The table below lists the elastic constant C33 and bulk modulus of 9 crystals of four elements, which I calculated with MACE-MPA-0 in MACE 0.3.16.

```
crystal             C33 (GPa)  bulk modulus (GPa)
NiPd2PtGe2 (P-4m2)     270.27               163.9
Cd2AgAuSb2 (R3m)        72.65                63.0
Na3NbH6O7 (R3)          85.29                38.4
Zr2HfCrN4 (P4mm)       467.53               251.6
CeYIr6B4 (P6/mmm)      313.36               247.2
Li2MnCoP2 (P-4m2)       84.80                71.3
HfAl2PbO6 (P4/mmm)     254.27               169.7
Sr2HfNbO6 (P4/m)       337.54               150.7
LiLaTi2O6 (P4/mmm)     314.53               190.3
```

The elastic constant C33 ranges from 72.65 GPa for Cd2AgAuSb2 to 467.53 GPa for Zr2HfCrN4. Crystals with a higher bulk modulus tend to have a higher elastic constant C33 as well, although the trend is not without exceptions. For CeYIr6B4 and Sr2HfNbO6, the trend is reversed: CeYIr6B4 has the higher bulk modulus of the two (247.2 GPa and 150.7 GPa), but the elastic constant C33 of CeYIr6B4 (313.36 GPa) is lower than that of Sr2HfNbO6 (337.54 GPa). I find a mean elastic constant C33 of 353.11 GPa for the 3 crystals that contain hafnium, and 190.15 GPa for the rest.